Below are 11 crystals of four elements with their effective electron mass and mean nearest-neighbour distance, as calculated in VASP 6.6.1 with PBEsol.

```
crystal      structure  electron mass (mₑ)  mean nearest-neighbour distance (Å)
Ba4Zr3HfS12        P-1                0.28                                 2.64
NaAgBrF            R3m                0.34                                 2.52
AlGaInAs3         Pmm2                0.04                                 2.49
AlIn3As2P2        Fmm2                0.05                                 2.47
Ba2YNbO6        P4/mmm                0.69                                 2.21
YSc3Ga3N7          R3m                0.35                                 2.20
Sr2ZrHfO6         C2/m                0.60                                 2.16
LaAl2BiO6       P4/mmm                0.41                                 2.03
Y4Ti3SnO14        R-3m                1.52                                 2.02
ZrGa2PbO6          R32                0.73                                 2.02
HfSiGeO6            P1                0.58                                 1.70
```

The largest effective electron mass in the table belongs to Y4Ti3SnO14 (1.52 mₑ), the smallest effective electron mass to AlGaInAs3 (0.04 mₑ). On the whole, the mean nearest-neighbour distance and the effective electron mass move in opposite directions: a larger mean nearest-neighbour distance tends to come with a smaller effective electron mass. Ba2YNbO6 and LaAl2BiO6 go the other way. Although the mean nearest-neighbour distance of Ba2YNbO6 (2.21 Å) is larger than that of LaAl2BiO6 (2.03 Å), the effective electron mass of Ba2YNbO6 (0.69 mₑ) is larger than that of LaAl2BiO6 (0.41 mₑ). Crystals that contain oxygen (6 of them) have a mean effective electron mass of 0.76 mₑ, compared with 0.21 mₑ for the others.